Calculated densities of states near the Fermi level for crystals of space group Imm2

For 7 crystals of space group Imm2, the table reports the densities of states near the Fermi level, computed at the r2SCAN level in VASP. The crystal structures were relaxed beforehand with PBEsol. Mean atomic masses are included for reference. They follow from the formula of each crystal.

```json
[
  {"crystal": "TaNb2CN2", "DOS within 0.2 eV of the Fermi level (states/eV per atom)": 0.3, "mean atomic mass (u)": 67.80},
  {"crystal": "Ga2InSbN2", "DOS within 0.2 eV of the Fermi level (states/eV per atom)": 0.2, "mean atomic mass (u)": 67.34},
  {"crystal": "Ti3SnO4", "DOS within 0.2 eV of the Fermi level (states/eV per atom)": 0.5, "mean atomic mass (u)": 40.79},
  {"crystal": "SiGeC", "DOS within 0.2 eV of the Fermi level (states/eV per atom)": 0.1, "mean atomic mass (u)": 37.58},
  {"crystal": "Ti3GeO4", "DOS within 0.2 eV of the Fermi level (states/eV per atom)": 0.5, "mean atomic mass (u)": 35.03},
  {"crystal": "Ti3SiO4", "DOS within 0.2 eV of the Fermi level (states/eV per atom)": 0.4, "mean atomic mass (u)": 29.46},
  {"crystal": "AlB2PN2", "DOS within 0.2 eV of the Fermi level (states/eV per atom)": 0.2, "mean atomic mass (u)": 17.93}
]
```

Averaged over the 3 crystals that contain oxygen, the density of states near the Fermi level is 0.5 states/eV per atom, while the remaining crystals average 0.2 states/eV per atom. No systematic connection between the density of states near the Fermi level and the mean atomic mass is apparent in these data.